For 12 crystals of space group Amm2, the table gives the density of states near the Fermi level and volume per atom. These are calculated values, obtained with r2SCAN in VASP 6.6.1.

```
crystal	DOS within 0.2 eV of the Fermi level (states/eV per atom)	volume per atom (Å³)
TiAl6Ru3	0.34	14.1
Ti6BC3	0.80	11.0
Y2Mg3Ag5	0.62	22.1
CoPd5Ge3	0.46	14.5
Mo6BC3	0.54	11.1
Ni3Ru7	1.05	12.7
Si4GeC3	0.09	12.6
TiVB2	0.45	9.8
TaRuW	0.77	15.9
TaWMo	0.44	16.5
TiCoSi4	0.53	12.9
IrMoO5	0.24	13.1
```

There is no clear trend linking the volume per atom to the density of states near the Fermi level in this set. If you separate out the 3 crystals that contain ruthenium, their mean density of states near the Fermi level comes to 0.72 states/eV per atom. The remaining crystals have a mean of 0.46 states/eV per atom.